### Calculated volume per atom and density for crystals that contain magnesium

Here are calculated volume per atom and density for 8 crystals that contain magnesium. The calculations were done with PBE in VASP 6.6.1. The mean atomic mass needs no calculation and follows directly from each formula.

```
crystal   structure  volume per atom (Å³)  density (g/cm³)  mean atomic mass (u)
La3MgTe2       P6mm                  54.9            3.510                116.04
MgRe         P4/mmm                  18.4            9.484                105.26
MgCd2SO2       P4mm                  19.2            4.521                 52.20
Mg2ZnS3        R-3m                  24.2            2.402                 35.03
Mg2ZnO3        P4mm                  11.8            3.802                 27.00
MgSi4N2        Imm2                  15.0            2.597                 23.52
Mg2O          P-3m1                  13.7            2.610                 21.54
MgSiH6O6       P2_1                   7.1            2.578                 11.03
```

- The largest volume per atom in the table belongs to La3MgTe2 (54.9 Å³), the smallest to MgSiH6O6 (7.1 Å³).
- Crystals with a larger volume per atom mostly have a higher mean atomic mass as well, though not in every case.
- One case against the trend: for Mg2ZnS3 the volume per atom is 24.2 Å³ and the mean atomic mass is 35.03 u, for MgRe the volume per atom is 18.4 Å³ and the mean atomic mass is 105.26 u. The larger volume per atom here comes with the lower mean atomic mass.
- The 4 crystals that contain oxygen have a mean volume per atom of 12.9 Å³. The others average 28.1 Å³.